Calculated minimum direct gap and electron affinity of films with (101) faces that contain oxygen

The table lists minimum direct gap and electron affinity for 6 films with (101) faces that contain oxygen, calculated with PBE in GPAW. The structures used here were relaxed with PBEsol in advance.

| crystal | crystal structure | film | minimum direct gap (eV) | electron affinity (eV) |
|---|---|---|---|---|
| Bi2SeO2(101) | I4/mmm | 3.7 Å | 1.9 | 3.2 |
| TeO2(101) | P4_32_12 | 8.1 Å | 2.3 | 3.7 |
| TiO2(101) | I4_1/amd | 10.5 Å | 3.0 | 4.9 |
| HfGeO4(101) | I4_1/a | 8.8 Å | 3.4 | 2.9 |
| Zr4HfO10(101) | I4/m | 8.5 Å | 3.8 | 2.7 |
| HfO2(101) | P4_2/nmc | 11.7 Å | 4.4 | 2.5 |

The largest electron affinity belongs to TiO2(101) (4.9 eV), the smallest to HfO2(101) (2.5 eV). The minimum direct gap is mostly smaller where the electron affinity is larger.

Against this tendency, the electron affinity of TiO2(101) exceeds that of Bi2SeO2(101) (4.9 eV against 3.2 eV), while its minimum direct gap is larger: 3.0 eV against 1.9 eV. The 3 crystals that contain hafnium have a mean electron affinity of 2.7 eV. The others average 3.9 eV.